## Transverse speed of sound and density of states near the Fermi level computed for crystals of three elements

The following table gives calculated transverse speed of sound and density of states near the Fermi level for 8 crystals of three elements. The calculations used r2SCAN and were carried out with VASP.

| crystal | structure | transverse speed of sound (km/s) | DOS within 0.2 eV of the Fermi level (states/eV per atom) |
|---|---|---|---|
| TiNbB4 | P6/mmm | 6.59 | 0.235 |
| Ti3TaC4 | Pm-3m | 5.27 | 0.194 |
| NbWC2 | P4/mmm | 4.16 | 0.400 |
| V2FeMo | Heusler | 3.80 | 0.398 |
| YRh3B | Pm-3m | 3.17 | 0.676 |
| Rh3Si2Se2 | R-3m | 2.92 | 0.415 |
| MgScAg2 | Heusler | 2.23 | 0.634 |
| LaPd2Sn | P4/mmm | 1.37 | 0.495 |

The transverse speed of sound and the density of states near the Fermi level broadly move in opposite directions: where the transverse speed of sound is higher, the density of states near the Fermi level is usually lower. YRh3B and LaPd2Sn run against the tendency: with a transverse speed of sound of 3.17 km/s against 1.37 km/s, YRh3B has the higher transverse speed of sound, whereas its density of states near the Fermi level, 0.676 states/eV per atom against 0.495 states/eV per atom, is higher. Of the crystals listed, TiNbB4 has the highest transverse speed of sound (6.59 km/s) and LaPd2Sn the lowest (1.37 km/s).